## Calculated shear modulus, elastic constant C44 and density of crystals that contain carbon

The following table gives the shear modulus, elastic constant C44 and density of 6 crystals that contain carbon, as calculated with SevenNet-0 in SevenNet.

| crystal | shear modulus (GPa) | C44 (GPa) | density (g/cm³) |
|---|---|---|---|
| AlIn3C2O2 (P3m1) | 17.3 | 36.5 | 5.62 |
| Ti4Fe2CN (P-3m1) | 67.5 | 65.4 | 5.68 |
| TaWCN (P3m1) | 90.6 | 67.4 | 14.85 |
| TiMoC (P3m1) | 91.1 | 82.4 | 6.72 |
| TaCrC2 (R-3m) | 93.2 | 112.7 | 10.63 |
| HfTa3C4 (Pm-3m) | 137.1 | 98.0 | 13.88 |

The density ranged from 5.62 g/cm³ for AlIn3C2O2 to 14.85 g/cm³ for TaWCN. In most cases, a higher density was accompanied by a higher shear modulus. A comparison of TaWCN and TaCrC2 gave a contrary result: TaWCN had a higher density (14.85 g/cm³, against 10.63 g/cm³ for TaCrC2), but its shear modulus was lower (90.6 GPa, against 93.2 GPa). Averaged over the 3 crystals that contain tantalum, the density was 13.12 g/cm³, compared with 6.01 g/cm³ for the remaining crystals.